Consider the following 12 crystals that contain nickel. Their formation energy, volume per atom and density were calculated using the unnamed plane-wave code at the LDA level, and the results are given in the table. The mean atomic mass column is obtained from the formula alone, not from the computed results.

\begin{tabular}{lrrrrr}
\hline
crystal & structure & formation energy (eV/atom) & mean atomic mass (u) & volume per atom (Å³) & density (g/cm³) \\
\hline
Al8Co3Ni4Rh & P4/mmm & -0.7280 & 45.65 & 11.405 & 6.6 \\
Al3Ni5 & Cmmm & -0.6092 & 46.80 & 10.951 & 7.1 \\
CoNi3Si8 & I4/mmm & -0.5394 & 38.31 & 12.517 & 5.1 \\
NiPtGe2 & Pmn2\_1 & -0.4266 & 99.76 & 14.410 & 11.5 \\
Ni4PtRuSi6 & I-42m & -0.3621 & 58.29 & 13.056 & 7.4 \\
Fe3Ni3Se8 & C2/m & -0.3422 & 69.67 & 15.182 & 7.6 \\
In3Ni & Immm & -0.0688 & 100.79 & 19.768 & 8.5 \\
NiPt2 & I4/mmm & -0.0559 & 149.62 & 13.228 & 18.8 \\
CoNiCu2 & P4mm & 0.0463 & 61.18 & 10.442 & 9.7 \\
InNi4Sn2Sb & I4/mmm & 0.0681 & 88.60 & 16.788 & 8.8 \\
In3Ni & P6\_3/mmc & 0.0962 & 100.79 & 22.096 & 7.6 \\
In3Ni & Cu3Au type & 0.2034 & 100.79 & 18.819 & 8.9 \\
\hline
\end{tabular}

- The highest density in the table belongs to NiPt2, at 18.8 g/cm³, and the lowest to CoNi3Si8, at 5.1 g/cm³.
- The mean atomic mass and the density broadly rise together: the crystals with a higher mean atomic mass are, for the most part, those with a higher density.
- This does not hold for every pair. Although the mean atomic mass of In3Ni (P6_3/mmc) (100.79 u) is higher than that of CoNiCu2 (61.18 u), the density of In3Ni (P6_3/mmc) is lower: 7.6 g/cm³ against 9.7 g/cm³.
- Even with its heavier atoms, In3Ni (P6_3/mmc) is less dense than CoNiCu2. This is explained entirely by the volume per atom, 22.096 Å³ for In3Ni (P6_3/mmc) compared with 10.442 Å³ for CoNiCu2, because density equals mean atomic mass over volume per atom.
- Taking the 3 crystals that contain platinum on their own, we find a mean density of 12.6 g/cm³. For the remainder the mean is 7.8 g/cm³.